We run PBEsol calculations in GPAW on 11 crystals of space group Cmm2 and collect their densities of states near the Fermi level in the table below. Before these calculations, we relax the crystal structures with a different method, r2SCAN. We don't compute the mean atomic mass. It follows directly from the chemical formula.

```
crystal     mean atomic mass (u)  DOS within 0.2 eV of the Fermi level (states/eV per atom)
Mo3Ge2PbC2                    83                                                      0.687
Si5GePb2                      78                                                      0.062
Zr3TaGe2C2                    78                                                      0.539
Hf3Ge2PbC2                   114                                                      0.587
Si5GeC2                       30                                                      0.085
TiTaNbMo3                    102                                                      0.968
Ta3Ge2PbC2                   115                                                      0.619
Zr3Ge2PbC2                    81                                                      0.575
Cu3AsSe2S2                    61                                                      0.261
Si3Ge2PbC2                    58                                                      0.269
Si5Sn2Pb                      73                                                      0.075
```

Of all these crystals, Si5GePb2 shows the lowest density of states near the Fermi level at 0.062 states/eV per atom, while TiTaNbMo3 reaches 0.968 states/eV per atom, the highest density of states near the Fermi level here. The table shows a clear tendency. Crystals whose density of states near the Fermi level is higher mostly have a mean atomic mass that is higher too. Compare Si3Ge2PbC2 with Si5GePb2. With 0.269 states/eV per atom against 0.062 states/eV per atom, Si3Ge2PbC2 has the higher density of states near the Fermi level, yet its mean atomic mass of 58 u comes out lower than the 78 u we find for Si5GePb2. Averaging the density of states near the Fermi level over the 4 crystals that contain silicon gives 0.123 states/eV per atom. Over the remaining crystals it gives 0.605 states/eV per atom.